Here we give the minimum direct gaps for 18 crystals of four elements. These are calculated values, obtained with G0W0@PBE in VASP. All calculations start from structures previously relaxed with PBE. The mean atomic mass column needs no calculation, since it is fixed by the formula of each crystal.

| crystal | mean atomic mass (u) | minimum direct gap (eV) |
|---|---|---|
| KAuSeO6 (P312) | 45.7 | 2.880 |
| CaZnCdS3 (P3m1) | 52.3 | 2.474 |
| YSc2GaN4 (P4/mmm) | 38.1 | 0.953 |
| Sr2SnPbO6 (C2/m) | 59.7 | 1.622 |
| Li2TaNbO6 (R3) | 38.4 | 5.079 |
| Li2PbTeO6 (R3) | 44.5 | 2.043 |
| ZrHfNi2Sn2 (R3m) | 104.1 | 1.130 |
| LaYAl2O6 (R32) | 37.8 | 6.970 |
| SiGeSn2O8 (Cmm2) | 38.8 | 2.710 |
| ScGa2InO6 (R3) | 39.5 | 4.061 |
| AlGa3As2P2 (Amm2) | 56.0 | 1.816 |
| Ba2LaNbO6 (Fm-3m) | 60.2 | 4.370 |
| Rb2TaNbO6 (Fm-3m) | 54.1 | 2.489 |
| NbPbAsO6 (P312) | 52.3 | 2.780 |
| ZrTiPb2O6 (R3m) | 64.9 | 3.939 |
| CdHBrO (P6_3mc) | 52.3 | 3.252 |
| Sc3GaIn2N6 (R3) | 43.2 | 2.241 |
| MgZnCdS3 (P3m1) | 49.7 | 2.758 |

LaYAl2O6 has the largest minimum direct gap in the set, at 6.970 eV, while the smallest minimum direct gap belongs to YSc2GaN4, at 0.953 eV. The mean atomic mass and the minimum direct gap appear to vary independently here. Averaged over the 12 crystals that contain oxygen, the minimum direct gap is 3.516 eV. For the remaining crystals the mean is 1.895 eV.